The table below lists the ionisation energy and surface energy of 11 films that contain copper, calculated at the r2SCAN level with the unnamed code.

```
crystal            crystal structure    film  ionisation energy (eV)  surface energy (J/m²)
Sr2FeCuSO3(100)               P4/nmm   7.7 Å                     3.5                    0.9
Nb2Cu3O8(010)                    P-1   4.8 Å                     8.2                    1.4
Mg2InCuS4(100)                 I-42m   8.4 Å                     5.2                    1.2
Ba2Cu2O3(100)                   C2/m  12.9 Å                     3.5                    0.6
LiCuBrCl(11-20)                 P3m1   9.7 Å                     5.3                    0.1
Al2CuAgTe4(100)                I-42m   9.1 Å                     5.2                    0.8
ScInCu2O4(11-20)               P-3m1   4.9 Å                     4.3                    1.2
Cu2SiSe3(010)                     Cc  17.4 Å                     5.2                    0.4
Cu2O(311)                      Pn-3m   3.8 Å                     5.0                    0.9
Sr2ZnCu2S2O2(100)             I4/mmm   4.0 Å                     2.0                    0.8
SrCu2O3(100)                    Cmmm   7.8 Å                     4.3                    1.0
```

The ionisation energy is highest for Nb2Cu3O8(010) (8.2 eV) and lowest for Sr2ZnCu2S2O2(100) (2.0 eV). No systematic connection between the surface energy and the ionisation energy is apparent in these data. Averaged over the 3 crystals that contain strontium, the ionisation energy is 3.3 eV, compared with 5.2 eV for the others.